# Table of volume per atom, minimum direct gap and effective hole mass for crystals that contain nitrogen

For 11 crystals that contain nitrogen, the volume per atom, minimum direct gap and effective hole mass were calculated with HSE06, using VASP 6.6.1, and are collected in the following table.

\begin{tabular}{lrrr}
\hline
crystal & volume per atom (Å³) & minimum direct gap (eV) & hole mass (mₑ) \\
\hline
CuAsN2 (I-42d) & 11.14 & 1.66 & 1.64 \\
BaZrN2 (P4/nmm) & 18.09 & 2.12 & 0.53 \\
InAlN2 (P3m1) & 12.86 & 2.17 & 0.56 \\
Sc5GaN6 (C2/m) & 11.08 & 2.45 & 0.40 \\
ZnGeN2 (R-3m) & 9.46 & 2.46 & 0.60 \\
MgWN2 (P6\_3/mmc) & 9.60 & 2.46 & 0.36 \\
InSiCN (P3m1) & 12.51 & 2.72 & 0.56 \\
GaN (zinc blende) & 11.37 & 3.06 & 0.41 \\
YGaN2 (R-3m) & 11.85 & 3.17 & 0.73 \\
AlHgNO (Pmma) & 15.92 & 3.24 & 1.09 \\
GaN (wurtzite) & 11.38 & 3.25 & 0.46 \\
\hline
\end{tabular}

- Of all crystals listed, GaN (wurtzite) has the largest minimum direct gap, at 3.25 eV, and CuAsN2 the smallest, at 1.66 eV.
- No clear tendency is found when the volume per atom is compared with the minimum direct gap in this set.
- Averaged over the 4 crystals that contain gallium, the minimum direct gap comes to 2.98 eV. The other crystals give a mean of 2.40 eV.